### Calculated density of states near the Fermi level and Fermi velocity for crystals that contain nickel

What follows is a table of 11 crystals that contain nickel. The density of states near the Fermi level and Fermi velocity in it were calculated at the WC level with FLEUR MaX-R8.1. Before these calculations, the structures had been relaxed with a different method, PBEsol. The mean atomic mass isn't a calculated result. It follows directly from the chemical formula.

```
crystal,structure,DOS within 0.2 eV of the Fermi level (states/eV per atom),mean atomic mass (u),mean Fermi velocity (×10⁵ m/s)
FeCoNi,P3m1,1.30,57.8,2.41
AlCoNiIr,Pmmm,1.24,84.2,2.52
ZrNi,CsCl type,1.12,75.0,4.45
Co2NiPt,P4mm,1.11,92.9,2.29
NiGe,R-3m,0.67,65.7,4.28
Fe2NiPt,Pmmm,0.63,91.4,4.11
NiCu2Ag,R-3m,0.55,73.4,5.32
InNi,R-3m,0.50,86.8,5.97
ZrNiSi2,P4/mmm,0.48,51.5,4.71
BeNi,CsCl type,0.47,33.9,4.56
HfNiSi2,P4/mmm,0.47,73.3,4.99
```

The density of states near the Fermi level hardly separates ZrNi (1.12 states/eV per atom) from Co2NiPt (1.11 states/eV per atom), but the Fermi velocity does: 4.45 ×10⁵ m/s for the first and 2.29 ×10⁵ m/s for the second. On the whole, density of states near the Fermi level and Fermi velocity move in opposite directions here. Where the density of states near the Fermi level is higher, the Fermi velocity is usually lower.

For NiCu2Ag and BeNi, the density of states near the Fermi level is 0.55 states/eV per atom and 0.47 states/eV per atom, and the Fermi velocity is 5.32 ×10⁵ m/s and 4.56 ×10⁵ m/s. Here the crystal with the higher density of states near the Fermi level has the higher Fermi velocity, against the tendency. AlCoNiIr and Co2NiPt are also an exception. The density of states near the Fermi level of AlCoNiIr (1.24 states/eV per atom) is higher than that of Co2NiPt (1.11 states/eV per atom), and still the Fermi velocity of AlCoNiIr (2.52 ×10⁵ m/s) is higher than the 2.29 ×10⁵ m/s of Co2NiPt. The mean density of states near the Fermi level is 1.22 states/eV per atom for the 3 crystals that contain cobalt and 0.61 states/eV per atom for all the others.